A table of outward shift of the neighbours, defect formation energy and maximum shift of a host atom for point defects in crystals that contain gallium

Below are the outward shift of the neighbours, defect formation energy and maximum shift of a host atom of 8 point defects in crystals that contain gallium. None of these numbers comes from experiment. They were all calculated in MACE 0.3.16 at the MACE-MPA-0+D3(BJ) level.

| crystal | crystal structure | defect | mean outward shift of neighbours (Å) | defect formation energy (eV) | max. shift of a host atom (Å) |
|---|---|---|---|---|---|
| GaInSeS | P-6m2 | Ga vacancy, cell of 31 atoms | 0.2 | 2.6 | 1.0 |
| Ga2InP3 | P6_3mc | Ga-on-P antisite (next to 4 Ga), cell of 36 atoms | 0.0 | 1.4 | 0.1 |
| Sc2AlGaO6 | R3 | Al-on-Ga antisite, cell of 40 atoms | −0.1 | −2.8 | 0.1 |
| Ga2O3 | R-3c | O vacancy, cell of 39 atoms | 0.1 | 1.7 | 0.1 |
| GaInAs2 | P-4m2 | In vacancy, cell of 31 atoms | −0.4 | 1.8 | 0.4 |
| Ga3InTe2Se2 | P3m1 | In-on-Ga antisite (next to 1 Ga and 3 Te), cell of 32 atoms | 0.1 | 0.3 | 0.1 |
| GaInS2 | P-6m2 | Ga-on-In antisite, cell of 32 atoms | −0.1 | −0.2 | 0.2 |
| GaIn3Te2Se2 | P3m1 | Se vacancy (next to 3 In), cell of 31 atoms | −0.3 | 2.4 | 0.3 |

Now group the crystals. Take the 3 that contain selenium. Their maximum shift of a host atom averages 0.5 Å. For the rest, the average is 0.2 Å. Now compare maximum shift of a host atom and defect formation energy. Crystals with a larger maximum shift of a host atom mostly have a higher defect formation energy as well. This is a tendency, not a strict rule. Here is a case that breaks the rule. The Ga-on-In antisite in GaInS2 has a maximum shift of a host atom of 0.2 Å, the O vacancy in Ga2O3 one of 0.1 Å. So the maximum shift of a host atom is larger for the Ga-on-In antisite in GaInS2. Its defect formation energy is −0.2 eV, though, and that is lower than 1.7 eV for the O vacancy in Ga2O3. The defect energies refer to exchange of atoms with the pure elements. The defects themselves are neutral.